Listed below are the mean nearest-neighbour distance and effective hole mass of 10 crystals of space group Cm. All values are calculated, with AM05 as the method and SIESTA as the program.

| crystal | mean nearest-neighbour distance (Å) | hole mass (mₑ) |
|---|---|---|
| MgCd4HgSe4S2 | 2.57 | 0.255 |
| Mg3Hg3Se5S | 2.57 | 0.188 |
| CdHgS2 | 2.54 | 0.190 |
| MgCd4HgS6 | 2.52 | 0.380 |
| Mg3Hg3SeS5 | 2.50 | 0.271 |
| AlGa2As3 | 2.47 | 0.132 |
| Al2GaAsP2 | 2.39 | 0.353 |
| AlGa2P3 | 2.37 | 0.296 |
| CuAg2TeS3Cl | 2.36 | 0.897 |
| Zn5CdO6 | 1.98 | 0.388 |

Crystals with a larger mean nearest-neighbour distance tend to have a smaller effective hole mass, although the relation is not strict. The comparison of MgCd4HgSe4S2 with AlGa2As3 runs against this tendency. Although the mean nearest-neighbour distance of MgCd4HgSe4S2 is larger, at 2.57 Å compared with 2.47 Å, its effective hole mass of 0.255 mₑ is larger than the 0.132 mₑ of AlGa2As3. The largest effective hole mass in the table belongs to CuAg2TeS3Cl (0.897 mₑ), the smallest to AlGa2As3 (0.132 mₑ).